Calculated maximum atomic spin moment and gap between filled and empty levels of point defects in crystals that contain silicon

For 9 point defects in crystals that contain silicon, the maximum atomic spin moment and gap between filled and empty levels were calculated with LDA in VASP. The results follow. The geometries come from an earlier relaxation with HSE06.

| crystal | crystal structure | defect | max. spin moment of an atom (μB) | gap between filled and empty levels (eV) |
|---|---|---|---|---|
| BaSi2 | Pnma | 3.12% Cl | 0.1 | 0.075 |
| Si2N2O | Cmc2_1 | far pair of Nb dopants, cell of 40 atoms | 0.8 | 0.107 |
| Bi2SiO5 | Cmc2_1 | Ga-doped, cell of 32 atoms | 0.2 | 0.131 |
| ScSiSe3 | – | Tl-doped, sheet, cell of 40 atoms | 0.1 | 0.168 |
| Si3N4 | P31c | Ag-doped, cell of 56 atoms | 0.2 | 0.175 |
| ZrSiO4 | I4_1/amd | Bi-doped, cell of 48 atoms | 0.2 | 0.268 |
| MgSiO3 | Pnma | As-doped, cell of 40 atoms | 0.3 | 0.288 |
| BeSiN2 | Pna2_1 | Se-doped, cell of 64 atoms | 0.1 | 0.551 |
| SiO2 | C2/c | 8.33% Br | 0.3 | 0.567 |

SiO2 with 8.33% Br shows the largest gap between filled and empty levels of the set, 0.567 eV, and BaSi2 with 3.12% Cl the smallest, 0.075 eV. Within this set, the gap between filled and empty levels does not follow the maximum atomic spin moment in any recognizable way.